### Crystals of space group I-4m2: volume per atom and density

The table lists the volume per atom and density of 14 crystals of space group I-4m2, calculated with MACE-MPA-0 in MACE.

```json
[
  {"crystal": "TaSi2AsO8", "volume per atom (Å³)": 10.89, "density (g/cm³)": 5.59},
  {"crystal": "GaIn2N3", "volume per atom (Å³)": 14.54, "density (g/cm³)": 6.50},
  {"crystal": "Al2GaP2N", "volume per atom (Å³)": 16.59, "density (g/cm³)": 3.33},
  {"crystal": "Ga2InAsN2", "volume per atom (Å³)": 16.60, "density (g/cm³)": 5.96},
  {"crystal": "RbKBrNO8", "volume per atom (Å³)": 18.11, "density (g/cm³)": 2.65},
  {"crystal": "Ga2BAsP2", "volume per atom (Å³)": 18.13, "density (g/cm³)": 4.38},
  {"crystal": "Al2GaP3", "volume per atom (Å³)": 20.78, "density (g/cm³)": 2.89},
  {"crystal": "CaNiPCl", "volume per atom (Å³)": 21.27, "density (g/cm³)": 3.22},
  {"crystal": "Mg6ZnS7", "volume per atom (Å³)": 22.77, "density (g/cm³)": 2.27},
  {"crystal": "AlIn2P3", "volume per atom (Å³)": 24.49, "density (g/cm³)": 3.95},
  {"crystal": "GaIn2P3", "volume per atom (Å³)": 24.73, "density (g/cm³)": 4.39},
  {"crystal": "GaIn2As3", "volume per atom (Å³)": 27.76, "density (g/cm³)": 5.22},
  {"crystal": "In5Sb2As3", "volume per atom (Å³)": 32.20, "density (g/cm³)": 5.38},
  {"crystal": "Cd3Te2S", "volume per atom (Å³)": 32.89, "density (g/cm³)": 5.25}
]
```

Of all entries, Cd3Te2S has the largest volume per atom, at 32.89 Å³, while TaSi2AsO8 has the smallest, at 10.89 Å³. In this table, volume per atom and density show no clear relation. Density = 1.6605 × mean atomic mass / volume per atom, with mass in u, volume in Å³ and density in g/cm³.